### Band gaps for a set of crystals that contain selenium

Collected here are the band gaps of 10 crystals that contain selenium, as obtained from PBE0@PBE calculations in GPAW 26.7.0. Structural relaxation had already been done with PBE, and the calculations use those structures. Derived from the formula alone, the mean atomic mass is not a calculated result.

```
crystal            mean atomic mass (u)  band gap (eV)
NaLaHf2Se6 (Amm2)                 99.27           1.85
Mg2BeSeS2 (P3m1)                  33.45           4.17
Pb8Te3Se3S2 (Pm)                 146.34           1.76
Cs2TeSe2 (Cmc2_1)                110.27           2.06
Ge2TeSe (Pm)                      87.96           1.08
MgCdSeS (R3m)                     61.94           3.19
Zn2SeS (R3m)                      60.45           3.08
MgSn4Se2S3 (Cm)                   75.33           1.01
Al2Se3 (Cc)                       58.18           3.65
SnPbTeSe (R3m)                   133.12           1.01
```

Where the mean atomic mass is higher, the band gap is mostly smaller. Compared with MgSn4Se2S3, Cs2TeSe2 has the higher mean atomic mass (110.27 u against 75.33 u). Even so, its band gap is larger: 2.06 eV against 1.01 eV. Taken on their own, the 4 crystals that contain tellurium give a mean band gap of 1.48 eV, against 2.83 eV for the rest.